Calculations with PBEsol, run in GPAW, supply the minimum optical phonon frequency, maximum zone-centre phonon frequency without LO shift and band gap of the 9 crystals of space group Fm-3m that contain oxygen in the table.

```
crystal,min. optical phonon at Γ (cm⁻¹),"max. phonon at Γ, no LO shift (cm⁻¹)",band gap (eV)
WMoO6,-596,1022.6,0.2
Mg2HfTiO6,-307,940.1,1.2
Mg2ZrSnO6,-300,890.2,0.9
KYSn2O6,-296,850.2,1.7
Sr2ZrTiO6,-142,843.2,2.4
TiSnPb2O6,-141,801.9,2.5
Ba2HfPbO6,-89,760.6,2.4
Ba2BiPO6,115,728.1,2.6
K2NbSbO6,143,843.0,2.4
```

On the whole, the band gap falls as the maximum zone-centre phonon frequency without LO shift rises: where the maximum zone-centre phonon frequency without LO shift is higher, the band gap is mostly smaller. Compare Mg2HfTiO6 with Mg2ZrSnO6: the maximum zone-centre phonon frequency without LO shift of Mg2HfTiO6, 940.1 cm⁻¹, exceeds that of Mg2ZrSnO6, 890.2 cm⁻¹, yet the band gap of Mg2HfTiO6, 1.2 eV, is larger than the 0.9 eV of Mg2ZrSnO6.

Whenever the table gives a negative phonon frequency, it represents an imaginary one, and the corresponding structure is not stable in this form. Whether all of these crystals can be made is a question that calculations of this kind do not answer, and some of them exist only on paper.